For 6 films with (0001) faces, the mean nearest-neighbour distance, density of states near the Fermi level and surface energy were calculated in SIESTA 5.4.2 with PBEsol. The results are tabulated here.

```
crystal      crystal structure    film  mean nearest-neighbour distance (Å)  DOS within 0.2 eV of the Fermi level (states/eV per atom)  surface energy (J/m²)
Cd(0001)                   hcp  16.9 Å                                 2.96                                                      0.245                   0.53
Ru(0001)                   hcp   8.5 Å                                 2.58                                                      1.216                   3.19
Cu(0001)              P6_3/mmc  18.7 Å                                 2.51                                                      0.316                   1.98
AlCoW(0001)             P3_112  10.7 Å                                 2.50                                                      0.654                   2.13
Mg(0001)                  R-3m  20.8 Å                                 3.16                                                      0.408                   0.69
Au(0001)              P6_3/mmc  16.7 Å                                 2.89                                                      0.304                   1.31
```

Mg(0001) has the largest mean nearest-neighbour distance in the table (3.16 Å), and AlCoW(0001) has the smallest mean nearest-neighbour distance (2.50 Å). Where the mean nearest-neighbour distance is larger, the surface energy is usually lower. Ru(0001) runs against this: its mean nearest-neighbour distance is larger than that of Cu(0001) (2.58 Å against 2.51 Å), yet its surface energy is higher (3.19 J/m² against 1.98 J/m²).